### Table of elastic constant C13, elastic constant C12, Young's modulus and maximum zone-centre phonon frequency without LO shift for crystals that contain arsenic

For 12 crystals that contain arsenic the calculated elastic constant C13, elastic constant C12, Young's modulus and maximum zone-centre phonon frequency without LO shift are given below. The calculations used SevenNet-l3i5+D3(BJ) and were run in SevenNet 0.13.0.

| crystal | C13 (GPa) | C12 (GPa) | Young's modulus (GPa) | max. phonon at Γ, no LO shift (cm⁻¹) |
|---|---|---|---|---|
| AlAsO3 (R3m) | 40.7 | 115.2 | 143.70 | 760.6 |
| Al5AsP4 (R3m) | 53.6 | 66.7 | 103.32 | 441.1 |
| Al4As3P (P3m1) | 47.0 | 63.7 | 84.80 | 418.7 |
| AlAs (wurtzite) | 44.3 | 57.5 | 78.52 | 363.0 |
| LiAsO3 (R-3c) | 2.6 | 52.6 | 60.41 | 861.6 |
| AlGaSbAs (R3m) | 39.8 | 47.5 | 67.41 | 311.9 |
| Al4SbAs3 (P3m1) | 42.0 | 47.0 | 69.72 | 367.6 |
| Al4BiAs3 (P3m1) | 39.6 | 45.5 | 60.57 | 345.3 |
| Al2In3As3P2 (R3m) | 39.0 | 42.1 | 77.27 | 433.4 |
| Ga3In2As4N (R3m) | 39.0 | 41.4 | 59.25 | 457.1 |
| Ga3In4As7 (R3m) | 37.8 | 40.3 | 64.30 | 236.6 |
| In2AsP (P-4m2) | 45.8 | 33.9 | 72.71 | 320.2 |

On the whole, the Young's modulus rises with the elastic constant C13: where the elastic constant C13 is higher, the Young's modulus is mostly higher too. In2AsP and AlAsO3 go against this tendency. In2AsP has the higher elastic constant C13 (45.8 GPa against 40.7 GPa), yet its Young's modulus is lower (72.71 GPa against 143.70 GPa). AlGaSbAs likewise does not follow the pattern when set beside Al2In3As3P2. With 39.8 GPa against 39.0 GPa, its elastic constant C13 is higher, while its Young's modulus is lower: 67.41 GPa for AlGaSbAs and 77.27 GPa for Al2In3As3P2. Averaged over the 8 crystals that contain aluminium, the Young's modulus is 85.66 GPa. For the rest it is 64.17 GPa.